**Calculated densities of states near the Fermi level of crystals of space group Pmm2**

We calculated the densities of states near the Fermi level of 8 crystals of space group Pmm2 with PBEsol, using FLEUR, and collected the results in the table below. The geometries come from an earlier relaxation with LDA. We list the mean atomic mass for reference. It is taken from the formula rather than computed.

| crystal | mean atomic mass (u) | DOS within 0.2 eV of the Fermi level (states/eV per atom) |
|---|---|---|
| ZnHg3Pt3Sn | 171.4 | 0.318 |
| ZnCd3Pt3Sn | 138.3 | 0.348 |
| ZrTa3Si4 | 93.3 | 0.436 |
| ZrTaSiGe | 93.2 | 0.452 |
| ZrTi3Si4 | 43.4 | 0.455 |
| ZrNbSiGe | 71.2 | 0.484 |
| Ru2AsS | 77.3 | 0.501 |
| NaTiSeS | 45.5 | 0.657 |

Broadly speaking, the crystals whose density of states near the Fermi level is higher are the ones whose mean atomic mass is lower. The trend does not hold for Ru2AsS and ZrTi3Si4. The density of states near the Fermi level is 0.501 states/eV per atom for Ru2AsS and 0.455 states/eV per atom for ZrTi3Si4, while the mean atomic mass is 77.3 u for Ru2AsS, which is higher than the 43.4 u of ZrTi3Si4. Of all the crystals listed, NaTiSeS has the highest density of states near the Fermi level at 0.657 states/eV per atom, while ZnHg3Pt3Sn has the lowest at 0.318 states/eV per atom.